**Overview of elastic constant C44, shear modulus, minimum optical phonon frequency and volume per atom in crystals that contain palladium**

Below are the elastic constant C44, shear modulus, minimum optical phonon frequency and volume per atom of 11 crystals that contain palladium. Every value was computed with PET-OMat-S using UPET 0.3.1.

```
crystal                C44 (GPa)  shear modulus (GPa)  min. optical phonon at Γ (cm⁻¹)  volume per atom (Å³)
Sc2Pd2Pb (P4/mbm)             37                 36.7                            43.84                 19.94
HfPdGe (half-Heusler)         69                 53.5                           159.34                 19.28
Al7Pd3 (Im-3m)                34                 41.3                            60.48                 16.92
Co3Pd3Sb2 (P4mm)              54                 49.3                            74.34                 14.79
CoPdRuSi6 (I4mm)              47                 33.7                            94.02                 14.71
MnFe2PdPt2 (P4/mmm)           90                 69.8                            59.63                 14.26
NiPdSiGe (Pmm2)               68                 50.1                           102.44                 13.87
MnFeNi3Pd3 (P-4m2)            95                 69.7                           108.03                 13.11
Mn3CoNiPd (P4mm)              95                 54.3                           109.57                 13.05
Fe3Co3Pd (R3)                 38                 45.6                           122.81                 11.99
ZnBe4Pd (F-43m)              110                108.5                           178.91                  9.83
```

ZnBe4Pd has the highest elastic constant C44 in the table, at 110 GPa, while Al7Pd3 has the lowest elastic constant C44, at 34 GPa. A higher shear modulus tends to go with a higher elastic constant C44, although not in every case. One exception is Al7Pd3 against CoPdRuSi6: Al7Pd3 has the higher shear modulus (41.3 GPa against 33.7 GPa), yet its elastic constant C44 is lower, at 34 GPa compared with 47 GPa.